**The minimum direct gap, ionisation energy and electron affinity of films that contain tellurium compared**

Here we look at 15 films that contain tellurium. Their minimum direct gap, ionisation energy and electron affinity, given in the table, come from calculations with r2SCAN carried out in GPAW. The calculations were done on structures relaxed beforehand with a separate method, PBE.

<table>
<tr><th>crystal</th><th>crystal structure</th><th>film</th><th>minimum direct gap (eV)</th><th>ionisation energy (eV)</th><th>electron affinity (eV)</th></tr>
<tr><td>Tl6TeO6(0001)</td><td>R-3</td><td>3.7 Å</td><td>3.79</td><td>5.545</td><td>1.8</td></tr>
<tr><td>BaCd2TeC(11-20)</td><td>P3m1</td><td>4.4 Å</td><td>0.91</td><td>3.418</td><td>2.6</td></tr>
<tr><td>Mg3TeSeS(11-20)</td><td>P3m1</td><td>4.3 Å</td><td>3.64</td><td>6.415</td><td>2.9</td></tr>
<tr><td>MgCdTe2(11-20)</td><td>P3m1</td><td>4.6 Å</td><td>2.98</td><td>6.072</td><td>3.1</td></tr>
<tr><td>ZnBeTeS(11-20)</td><td>R3m</td><td>7.8 Å</td><td>2.48</td><td>5.576</td><td>3.2</td></tr>
<tr><td>Ge2PbTe3(11-20)</td><td>–</td><td>13 Å, Pb at the surface</td><td>0.68</td><td>4.261</td><td>3.6</td></tr>
<tr><td>InCuTe2(110)</td><td>I-42d</td><td>4.5 Å</td><td>1.15</td><td>4.958</td><td>3.8</td></tr>
<tr><td>Ge2SnTe3(11-20)</td><td>–</td><td>13 Å, Sn at the surface</td><td>0.32</td><td>4.210</td><td>3.9</td></tr>
<tr><td>AlCuTe2(110)</td><td>I-42d</td><td>10.8 Å</td><td>1.50</td><td>5.229</td><td>4.1</td></tr>
<tr><td>ZnHgTeSe(11-20)</td><td>R3m</td><td>6.6 Å</td><td>1.47</td><td>5.551</td><td>4.1</td></tr>
<tr><td>GeTe(11-20)</td><td>–</td><td>13 Å, Ge at the surface</td><td>0.86</td><td>4.930</td><td>4.1</td></tr>
<tr><td>CdTe(10-10)</td><td>wurtzite</td><td>16.2 Å</td><td>1.47</td><td>5.575</td><td>4.1</td></tr>
<tr><td>CdGe2Te3(11-20)</td><td>–</td><td>13 Å, Cd at the surface</td><td>1.07</td><td>4.796</td><td>4.2</td></tr>
<tr><td>ZrGeTe4(110)</td><td>Cmc2_1</td><td>7.7 Å</td><td>0.53</td><td>4.897</td><td>4.4</td></tr>
<tr><td>GaCuTe2(110)</td><td>I-42d</td><td>6.5 Å</td><td>1.03</td><td>5.122</td><td>4.4</td></tr>
</table>

The minimum direct gap and the ionisation energy tend to rise together: where the minimum direct gap is larger, the ionisation energy is usually higher too. Tl6TeO6(0001) and ZnBeTeS(11-20) go against this tendency. Tl6TeO6(0001) has the larger minimum direct gap (3.79 eV against 2.48 eV), yet its ionisation energy is lower: 5.545 eV against 5.576 eV. Likewise, BaCd2TeC(11-20) has a larger minimum direct gap than ZrGeTe4(110) (0.91 eV versus 0.53 eV), but its ionisation energy is lower, with 3.418 eV for BaCd2TeC(11-20) compared with 4.897 eV for ZrGeTe4(110). Of all the crystals in the table, Tl6TeO6(0001) has the largest minimum direct gap, 3.79 eV, and Ge2SnTe3(11-20) the smallest, 0.32 eV.